## Computed band gaps across crystals that contain zinc

Below you'll find band gaps of 9 crystals that contain zinc, as calculated with G0W0@PBE in ABINIT. For the structures themselves, a prior relaxation with PBE was used. Mean atomic mass in the table comes from the formula, not from the calculations.

```
crystal       structure  band gap (eV)  mean atomic mass (u)
MgZnO2            P-4m2          3.496                    30
NaZnHCl2           Pmmm          4.098                    32
MgZnS2            P-4m2          3.838                    38
ZnS         zinc blende          3.105                    49
Zn2SeS            P-4m2          2.291                    60
MgZnSe2           P-4m2          2.728                    62
ZnSe        zinc blende          1.849                    72
MgZnTe2           P-4m2          2.345                    86
ZnCd2TeSe2         P3m1          1.026                    96
```

By and large, the band gap is smaller for crystals whose mean atomic mass is higher. An exception shows up with NaZnHCl2, whose mean atomic mass of 32 u is higher than that of MgZnO2 (30 u). Its band gap, 4.098 eV, is nonetheless larger than the 3.496 eV of MgZnO2.